Here are 11 crystals of three elements with their mean nearest-neighbour distance, bulk modulus, shear modulus and density. The values come from SevenNet-l3i5 calculations run in SevenNet.

| crystal | mean nearest-neighbour distance (Å) | bulk modulus (GPa) | shear modulus (GPa) | density (g/cm³) |
|---|---|---|---|---|
| RbSnF3 (cubic perovskite) | 2.566 | 43.82 | 16.86 | 4.1 |
| HfSi5Ge6 (C2) | 2.428 | 73.34 | 20.57 | 4.6 |
| Zr2S3O (Pmc2_1) | 2.407 | 115.78 | 50.87 | 5.1 |
| ScAlSb2 (P4/mmm) | 2.930 | 53.44 | 16.39 | 5.2 |
| In5As4N (Cm) | 2.486 | 50.71 | 22.53 | 5.6 |
| Fe2Si3Ge (I4mm) | 2.361 | 147.41 | 53.24 | 5.7 |
| SiSn5C6 (P31m) | 2.065 | 120.74 | 76.42 | 6.4 |
| Pb2TeS (P4/mmm) | 3.149 | 40.15 | 19.77 | 7.6 |
| Cu2AgGe (Pm) | 2.575 | 99.30 | 17.86 | 8.7 |
| ZrTaN2 (P-6) | 2.183 | 271.01 | 104.42 | 10.1 |
| LaNi2Pt3 (Cmmm) | 2.672 | 151.31 | 56.72 | 13.4 |

The shear modulus runs from 16.39 GPa for ScAlSb2 up to 104.42 GPa for ZrTaN2. There is a rough trend. A higher bulk modulus usually comes with a higher shear modulus. Compare ScAlSb2 and Pb2TeS: ScAlSb2 has a bulk modulus of 53.44 GPa and Pb2TeS one of 40.15 GPa, so ScAlSb2 has the higher bulk modulus. Its shear modulus is lower, though: 16.39 GPa for ScAlSb2, 19.77 GPa for Pb2TeS. A further exception: Cu2AgGe has a higher bulk modulus than In5As4N (99.30 GPa and 50.71 GPa), and still its shear modulus of 17.86 GPa is lower than the 22.53 GPa of In5As4N.